### Calculated density and lattice parameter a of crystals of space group Pmm2 that contain selenium

The following 10 crystals of space group Pmm2 that contain selenium were calculated with LDA in SIESTA, and the table gives their density and lattice parameter a. Mean atomic masses in the table are derived from the formulae, not from the calculations.

| crystal | mean atomic mass (u) | density (g/cm³) | a (Å) |
|---|---|---|---|
| ZnBeTeSe | 70.24 | 5.5 | 3.8990 |
| TaWMo2Se8 | 99.04 | 8.3 | 3.3062 |
| CdHgTeSe | 129.89 | 6.9 | 4.4561 |
| KTiSeO | 45.48 | 3.4 | 3.4579 |
| NbW3Se8 | 106.35 | 8.9 | 3.3038 |
| LiZr2BiSe6 | 87.22 | 5.1 | 5.1399 |
| Li2HfPbSe4 | 89.43 | 6.7 | 3.8711 |
| Sn4TeSe2S | 99.06 | 6.1 | 4.2176 |
| NbMo3Se8 | 84.38 | 7.0 | 3.3119 |
| WMo3Se8 | 91.95 | 7.8 | 3.2676 |

The lattice parameter a ranges from 3.2676 Å for WMo3Se8 to 5.1399 Å for LiZr2BiSe6. In general, the density is lower where the lattice parameter a is larger. The relation is a tendency, not a rule.

The tendency does not hold for CdHgTeSe compared with KTiSeO. With a larger lattice parameter a (4.4561 Å, against 3.4579 Å for KTiSeO), CdHgTeSe has a higher density, 6.9 g/cm³ against 3.4 g/cm³. The 3 crystals that contain tungsten have a mean lattice parameter a of 3.2925 Å. For the others the mean is 4.0505 Å. Whether each of these crystals can be synthesised is not shown by calculations of this kind, and some are known only on paper.